The table below lists the band gap, ionisation energy and electron affinity of 9 films with (010) faces, calculated with PBE in CP2K. These calculations start from structures relaxed with PBEsol.

```
crystal,crystal structure,film,band gap (eV),ionisation energy (eV),electron affinity (eV)
ZrHfS4(010),P2_1/m,3.8 Å,1.773,6.379,4.606
Sc2Sb2Te5Se(010),Cm,4.0 Å,0.948,4.937,3.989
Ge3Te2S(010),Cm,8.1 Å,0.805,4.735,3.930
LiCo2AgO4(010),C2/m,5.7 Å,0.205,4.422,4.216
Al2In3SbAs4(010),Cm,8.5 Å,1.062,5.038,3.976
Nb2O5(010),Pmmn,19.3 Å,1.066,5.893,4.827
Y2HfGeO7(010),Cm,13.9 Å,3.717,5.644,1.927
In6AsP5(010),Cm,12.5 Å,1.020,5.216,4.197
RbYCdAs2(010),Cmc2_1,15.0 Å,0.363,3.434,3.071
```

A larger band gap mostly goes with a higher ionisation energy in this table. Compare Al2In3SbAs4(010) and In6AsP5(010): the band gap is 1.062 eV for Al2In3SbAs4(010) and 1.020 eV for In6AsP5(010), so Al2In3SbAs4(010) has the larger band gap. Its ionisation energy, however, is lower: 5.038 eV against 5.216 eV.